**Computed surface energy, work function and density of states near the Fermi level of selected films with (100) faces**

The table lists the surface energy, work function and density of states near the Fermi level of 16 films with (100) faces, calculated with PBE in GPAW.

```
crystal         crystal structure    film  surface energy (J/m²)  work function (eV)  DOS within 0.2 eV of the Fermi level (states/eV per atom)
GaSn(100)                   I-4m2  16.6 Å                   0.24                4.10                                                      0.449
KZn2Ga2(100)               P4/nmm   6.7 Å                   0.46                3.05                                                      0.520
VO2(100)                 P4_2/mnm  11.5 Å                   0.47                5.82                                                      0.454
Ni2SiGe(100)                 P2_1  14.0 Å                   0.55                4.57                                                      0.425
GaAu(100)                    Pnma   6.2 Å                   0.71                4.34                                                      0.365
PdSn(100)                    Pnma   6.2 Å                   1.03                4.21                                                      0.550
ZrTiN2(100)                  C2/m  20.0 Å                   1.28                2.55                                                      0.399
NiSi(100)                    Pmmn   9.0 Å                   1.48                4.77                                                      0.392
HfGaNi2As(100)               I4mm   5.7 Å                   1.49                4.36                                                      0.598
CoCuSi2(100)               Pmn2_1   6.8 Å                   1.68                4.72                                                      0.546
Co3NiCu2(100)                C2/m   6.2 Å                   1.77                4.98                                                      1.284
MnP(100)                     Pnma  10.4 Å                   2.43                4.83                                                      0.638
Nb3Ga2(100)                P4/mbm  10.4 Å                   2.47                4.21                                                      0.774
IrMo(100)                    Pmma  11.1 Å                   2.55                4.79                                                      0.874
TaWN2(100)                   Imm2   4.4 Å                   2.57                4.05                                                      0.878
Ni2WMo2(100)                 C2/m   7.9 Å                   2.74                4.30                                                      0.965
```

In most cases the surface energy is higher where the density of states near the Fermi level is higher. KZn2Ga2(100) deviates from this trend: its density of states near the Fermi level (0.520 states/eV per atom) exceeds that of NiSi(100) (0.392 states/eV per atom), yet its surface energy (0.46 J/m²) is lower than that of NiSi(100) (1.48 J/m²). The highest density of states near the Fermi level is found for Co3NiCu2(100), the lowest density of states near the Fermi level for GaAu(100).